Here we look at 10 crystals that contain tin. Their minimum optical phonon frequency and longitudinal speed of sound were calculated in SevenNet with SevenNet-l3i5, and the table below shows the results. Keep in mind that the mean atomic mass needs no calculation at all: the formula alone determines it.

| crystal | structure | mean atomic mass (u) | min. optical phonon at Γ (cm⁻¹) | longitudinal speed of sound (km/s) |
|---|---|---|---|---|
| In2CuSn2 | C2/c | 106 | 31 | 2.9 |
| Cu5AuSn6 | C2/m | 102 | 23 | 3.4 |
| Co3Cu3Sn2 | Amm2 | 76 | 74 | 4.3 |
| CoRu5Sn6 | C2/m | 106 | 47 | 4.4 |
| CdSi2SnO6 | C2/c | 38 | 58 | 5.3 |
| Mg2SnS3 | Immm | 44 | 43 | 5.2 |
| Zn2CdSnO4 | P1 | 53 | 62 | 4.5 |
| CdCu2SnTe4 | Ama2 | 109 | 31 | 3.2 |
| Sn4TeS7 | R3m | 69 | 47 | 3.5 |
| TiMn2SnO6 | R3 | 37 | 131 | 6.5 |

There is a general tendency in the table for the mean atomic mass to decrease as the longitudinal speed of sound increases. Contrary to this tendency, CoRu5Sn6 has a higher longitudinal speed of sound than Sn4TeS7 (4.4 km/s against 3.5 km/s), while its mean atomic mass is higher (106 u against 69 u). Grouping the crystals gives the following means for the longitudinal speed of sound: 5.4 km/s for the 3 that contain oxygen, and 3.8 km/s for the remainder.